## Values of mean nearest-neighbour distance, formation energy and band gap for crystals that contain oxygen

This table lists the mean nearest-neighbour distance, formation energy and band gap of 10 crystals that contain oxygen, calculated with vdW-DF2 in VASP.

| crystal | mean nearest-neighbour distance (Å) | formation energy (eV/atom) | band gap (eV) |
|---|---|---|---|
| Al2O3 (C2/m) | 1.816 | -3.445 | 4.5 |
| Sr2LaNbO6 (Fm-3m) | 2.270 | -3.325 | 3.1 |
| CSO (R3m) | 1.307 | -0.796 | 4.5 |
| Cs2Rb2Br2O (I4/mmm) | 3.020 | -1.681 | 0.0 |
| CO2 (Pa-3) | 1.176 | -1.542 | 6.4 |
| Sr2ScNbO6 (Fm-3m) | 2.207 | -3.528 | 2.7 |
| BaW2O6 (P-31m) | 2.100 | -2.623 | 0.0 |
| SeCO (R3m) | 1.363 | -0.531 | 3.7 |
| Rb2Li2Br2O (I4/mmm) | 2.680 | -1.798 | 1.7 |
| Rb2K2Br2O (I4/mmm) | 2.937 | -1.781 | 0.5 |

On the whole, a larger band gap goes along with a smaller mean nearest-neighbour distance in this table. Rb2Li2Br2O and BaW2O6 go against the trend. With 1.7 eV against 0.0 eV, Rb2Li2Br2O has the larger band gap, yet its mean nearest-neighbour distance of 2.680 Å is larger than the 2.100 Å of BaW2O6.